For 12 crystals that contain oxygen, r2SCAN calculations in the unnamed plane-wave code yield the band gap, volume per atom and minimum optical phonon frequency shown in the table. The mean atomic mass does not come from the calculations. It follows directly from the formula.

```
crystal,structure,band gap (eV),volume per atom (Å³),mean atomic mass (u),min. optical phonon at Γ (cm⁻¹)
Ag2GeO3,Pmmn,0.00,13.72,56.1,40.17
SrZnSn2O6,P4/mmm,0.98,12.95,48.6,-206.34
CaInAsO,P6_3mc,1.30,21.29,61.5,49.48
HfTiSi2O8,Immm,1.85,9.62,34.2,73.76
BaZrSeO2,P4/mmm,2.15,19.71,67.9,-158.57
BaAg2O2,I4_1/amd,2.17,18.54,77.0,33.70
SrBiSbO6,P312,2.28,15.27,57.2,109.58
SiGeSn2O8,Cmm2,2.34,10.22,38.8,147.30
BaSrO2,R-3m,3.03,19.16,64.2,77.36
NaLuO2,R-3m,4.42,13.05,57.5,137.12
Hf3SnO8,P-43m,4.71,11.05,65.2,111.91
MgSiO3,R-3,7.10,8.76,20.1,289.38
```

MgSiO3 tops the table in band gap with 7.10 eV. Ag2GeO3 sits at the bottom with 0.00 eV. In general, where the band gap is larger, the minimum optical phonon frequency is higher too. BaZrSeO2 and Ag2GeO3 go the other way. BaZrSeO2 has the larger band gap, 2.15 eV against 0.00 eV, and still its minimum optical phonon frequency is lower, -158.57 cm⁻¹ against 40.17 cm⁻¹.

The table lists imaginary phonon frequencies as negative values. Any such value shows that the structure is unstable in the form given here.